Here 8 point defects in crystals that contain nitrogen are listed with maximum atomic spin moment and gap between filled and empty levels. These values were calculated in VASP with HSE06+D3(BJ). Before these calculations, all structures were relaxed with PBE.

| crystal | crystal structure | defect | max. spin moment of an atom (μB) | gap between filled and empty levels (eV) |
|---|---|---|---|---|
| Si4GeSnN8 | Pm | Si vacancy (site 1 of 4), cell of 27 atoms | 0.63 | 0.93 |
| MgSiN2 | Pna2_1 | 25% B | 0.31 | 0.00 |
| InAlN2 | Pmc2_1 | Cd-doped, +0.8% biaxial strain in the (001) plane, cell of 32 atoms | 0.28 | 0.58 |
| Ge3N4 | P6_3/m | Al-doped, cell of 28 atoms | 0.23 | 0.00 |
| AlN | zinc blende | 12.5% Zn | 0.18 | 0.00 |
| Si2GeN4 | Cc | Sb-doped, cell of 28 atoms | 0.18 | 0.79 |
| Si5GeN8 | I-4 | Sb-doped, cell of 28 atoms | 0.17 | 0.73 |
| Si3N4 | P31c | S-doped, cell of 28 atoms | 0.04 | 0.00 |

Sorting the table by the maximum atomic spin moment does not bring the gaps between filled and empty levels into any clear order. The 4 crystals that contain germanium have a mean gap between filled and empty levels of 0.61 eV. For the others the mean is 0.14 eV.